Table of lattice parameter a and density of states near the Fermi level for crystals of space group P2/m that contain copper

The values in the table are computed ones: the lattice parameter a and density of states near the Fermi level of 9 crystals of space group P2/m that contain copper, from PBEsol runs in the unnamed code. We list the mean atomic mass as well, but it is fixed by the formula and not computed in these runs.

| crystal | mean atomic mass (u) | a (Å) | DOS within 0.2 eV of the Fermi level (states/eV per atom) |
|---|---|---|---|
| Al5Cu | 33.08 | 4.840 | 0.384 |
| Co2Cu | 60.47 | 4.324 | 1.105 |
| CoCu | 61.24 | 4.387 | 0.877 |
| SrCu2N2 | 48.55 | 4.050 | 0.695 |
| Ni2CuAgSn4 | 95.46 | 5.206 | 0.409 |
| Ni2CuPdSn4 | 95.27 | 5.140 | 0.458 |
| Ni2CuAuSn4 | 106.59 | 5.164 | 0.439 |
| Co3Ni4Cu | 59.39 | 4.913 | 1.084 |
| ZnCu7 | 63.78 | 4.391 | 0.320 |

The lattice parameter a spans the range from 4.050 Å for SrCu2N2 to 5.206 Å for Ni2CuAgSn4. Crystals with a larger lattice parameter a tend to have a higher mean atomic mass as well, though this is not a strict rule. Compare Al5Cu with Co2Cu. Although Al5Cu has a larger lattice parameter a (4.840 Å versus 4.324 Å), its mean atomic mass is lower (33.08 u versus 60.47 u). We see the same kind of deviation for Co3Ni4Cu relative to CoCu. Its lattice parameter a is larger (4.913 Å, compared with 4.387 Å for CoCu), and still its mean atomic mass is lower, at 59.39 u as opposed to 61.24 u. The mean lattice parameter a is 5.106 Å among the 4 crystals that contain nickel and 4.398 Å among the rest. These results do not establish that all of the crystals can be made. Some of them have so far existed only on paper.